Table of mean nearest-neighbour distance, surface energy and density of states near the Fermi level for films that contain vanadium

I calculated the mean nearest-neighbour distance, surface energy and density of states near the Fermi level of 8 films that contain vanadium with PBEsol in GPAW 26.7.0, and the table below lists the results.

```
crystal       crystal structure    film  mean nearest-neighbour distance (Å)  surface energy (J/m²)  DOS within 0.2 eV of the Fermi level (states/eV per atom)
VMoGe4(100)              P2_1/m   6.3 Å                                 2.54                    1.9                                                       0.94
VSiC2(11-20)               P3m1   7.8 Å                                 1.86                    2.4                                                       0.36
VReB4(11-20)              P-6m2   4.3 Å                                 1.84                    3.7                                                       0.65
V2MnCo(110)              P4/mmm   6.1 Å                                 2.39                    2.8                                                       0.88
TaVC2(110)               P4/mmm  10.8 Å                                 2.09                    1.6                                                       0.52
V2Al5(100)               P4/mbm  13.4 Å                                 2.64                    2.1                                                       0.88
V3B4(100)                  Immm   7.4 Å                                 1.93                    4.1                                                       0.44
VO2(100)               P4_2/mnm   9.1 Å                                 1.83                    0.7                                                       0.41
```

V2Al5(100) has the largest mean nearest-neighbour distance in the table (2.64 Å), and VO2(100) has the smallest mean nearest-neighbour distance (1.83 Å). As a rough rule, a higher density of states near the Fermi level comes with a larger mean nearest-neighbour distance in these crystals. VReB4(11-20) and V3B4(100) do not fit the trend: density of states near the Fermi level 0.65 states/eV per atom against 0.44 states/eV per atom, yet mean nearest-neighbour distance 1.84 Å against 1.93 Å, so the mean nearest-neighbour distance of VReB4(11-20) is smaller.